**Data set: longitudinal speed of sound and shear modulus of crystals that contain silicon**

UPET was used with PET-OMat-S to calculate the longitudinal speed of sound and shear modulus of the 17 crystals that contain silicon tabulated below.

| crystal | structure | longitudinal speed of sound (km/s) | shear modulus (GPa) |
|---|---|---|---|
| BaSrSi | half-Heusler | 3.377 | 12.2 |
| HfNiPt2Si4 | Pm | 4.352 | 34.5 |
| Li18Si3Sn5 | P3m1 | 4.552 | 21.3 |
| NiPtSi4 | R-3m | 4.898 | 19.8 |
| Si2Ge3Sn | P3m1 | 4.995 | 38.4 |
| Si3GeSn2 | Cm | 5.074 | 38.2 |
| Ti3Ir3Si2Ge | P-62m | 5.432 | 81.2 |
| CoPtSi2 | Pmc2_1 | 5.530 | 82.7 |
| Co2NiPdSi4 | P1 | 6.335 | 64.9 |
| NiSi2 | fluorite | 6.375 | 39.3 |
| Zr2Ti2Si5Ge3 | C2 | 6.505 | 83.7 |
| CoNi2WSi8 | P4mm | 6.675 | 73.2 |
| HfSi2C3 | P3m1 | 6.692 | 74.4 |
| HfZn4Si2GeN8 | P1 | 6.752 | 85.3 |
| Ti2RuSi2 | P4/mbm | 7.161 | 94.0 |
| Si4PbC5 | Cm | 8.382 | 149.2 |
| Si6GeC7 | I-4m2 | 11.002 | 175.8 |

There is a broad tendency for a higher longitudinal speed of sound to go with a higher shear modulus. NiSi2 and Ti3Ir3Si2Ge go against this tendency. The longitudinal speed of sound of NiSi2 is higher (6.375 km/s compared with 5.432 km/s), but its shear modulus, at 39.3 GPa, is lower than the 81.2 GPa of Ti3Ir3Si2Ge.